For 17 crystals with the half-Heusler structure that contain palladium, bulk modulus and formation energy were calculated with PBEsol, using VASP. The results are collected below.

```
crystal,bulk modulus (GPa),formation energy (eV/atom)
LuPdSb,104.00,-1.08
ScPdSb,111.58,-1.07
ScPdP,131.02,-1.07
ScPdAs,120.62,-1.06
YPdBi,88.05,-0.98
YPdSn,92.64,-0.89
ZrPdSn,132.42,-0.84
ZrPdSi,152.72,-0.82
ZrPdGe,144.72,-0.82
LaPdSn,79.17,-0.81
HfPdGe,151.10,-0.77
CePdSn,94.79,-0.77
TiPdGe,149.58,-0.66
HfAlPd,130.11,-0.50
MgPdBi,80.15,-0.49
HfPdPb,126.46,-0.48
ZnAlPd,112.42,-0.40
```

Compared crystal by crystal, bulk modulus and formation energy follow no recognizable pattern. Crystals that contain scandium, 3 in number, average -1.07 eV/atom in formation energy, compared with -0.74 eV/atom for the rest.